# Crystals that contain fluorine and their band gaps

We calculated the band gaps of 18 crystals that contain fluorine with revPBE in GPAW. The results are collected in the table below. Before these calculations, the structures had been relaxed with PBE, which is a different method. The column with the mean atomic mass was not calculated. It is obtained from the formula of each crystal.

```
crystal     structure  mean atomic mass (u)  band gap (eV)
CdSnF6            R-3                    43            4.0
BaSnF6            R-3                    46            5.7
LiZnF3           Cmcm                    26            4.5
CaClF        P6_3/mmc                    32            5.7
RhF3             R-3c                    40            0.8
BePdF6            R-3                    29            1.5
MnCoF4           Cmm2                    32            0.8
BaF2             Pnma                    58            7.2
LiCoF4         P2_1/c                    24            0.5
AlF3             R-3c                    21            7.8
NaInF4           R-3m                    36            4.1
LaLuY2N3F3         Pm                    59            1.7
CoF3             R-3c                    29            0.0
TaO2F        P4_2/mmc                    58            2.1
La2Y2N3F3          Pm                    55            2.1
CaSnF6            R-3                    34            5.6
FeF3             R-3c                    28            0.3
BaSrF4           R-3m                    50            6.8
```

The largest band gap in the table belongs to AlF3 (7.8 eV), and the smallest to CoF3 (0.0 eV). The mean atomic mass does not follow the band gap in any clear way for these crystals. If we take the 3 crystals that contain barium, their average band gap is 6.6 eV. The remaining crystals average 2.8 eV.

Band gaps calculated with revPBE are usually smaller than measured ones.